Calculated mean nearest-neighbour distance and surface energy, films with (100) faces

The mean nearest-neighbour distance and surface energy given here for 10 films with (100) faces came from SevenNet-l3i5 calculations run in SevenNet.

| crystal | crystal structure | film | mean nearest-neighbour distance (Å) | surface energy (J/m²) |
|---|---|---|---|---|
| TiSiO4(100) | Cmmm | 6.3 Å | 1.768 | 0.410 |
| Al2In3Sb3As2(100) | Imm2 | 4.4 Å | 2.649 | 0.352 |
| Pd2TeSe3(100) | P2_1 | 12.1 Å | 2.469 | 0.230 |
| Co2Cu(100) | I4/mmm | 6.4 Å | 2.403 | 2.529 |
| AlGa2N3(100) | Imm2 | 9.5 Å | 1.886 | 1.881 |
| NiCu2(100) | C2/m | 7.6 Å | 2.432 | 1.943 |
| Co2NiSi6(100) | Immm | 3.8 Å | 2.256 | 1.551 |
| TiGa3(100) | I4/mmm | 7.5 Å | 2.694 | 1.218 |
| RhIr3(100) | I4/mmm | 7.6 Å | 2.636 | 2.233 |
| TaNi3(100) | Pmmn | 4.2 Å | 2.445 | 1.527 |

The mean nearest-neighbour distance was largest for TiGa3(100) and smallest for TiSiO4(100), with values of 2.694 Å and 1.768 Å. The surface energy and the mean nearest-neighbour distance showed no clear relation in this table.